Calculations with PBE in GPAW gave the minimum direct gap and lattice parameter b for 8 crystals of space group Fmm2 that contain iodine, which are tabulated below.

| crystal | minimum direct gap (eV) | b (Å) |
|---|---|---|
| Ca2Cd2SbAsI2 | 1.46 | 10.354 |
| K2Au2I3F3 | 0.65 | 11.314 |
| Cs2Au2IBr5 | 0.62 | 11.872 |
| Na2SnI3Br3 | 0.59 | 12.023 |
| Cs2SnI3Br3 | 0.58 | 11.704 |
| Rb2Au2I3Cl3 | 0.55 | 11.603 |
| K2Au2I3Br3 | 0.55 | 11.783 |
| K2Au2I3Cl3 | 0.53 | 11.496 |

Within this set of crystals, the minimum direct gap showed no clear dependence on the lattice parameter b.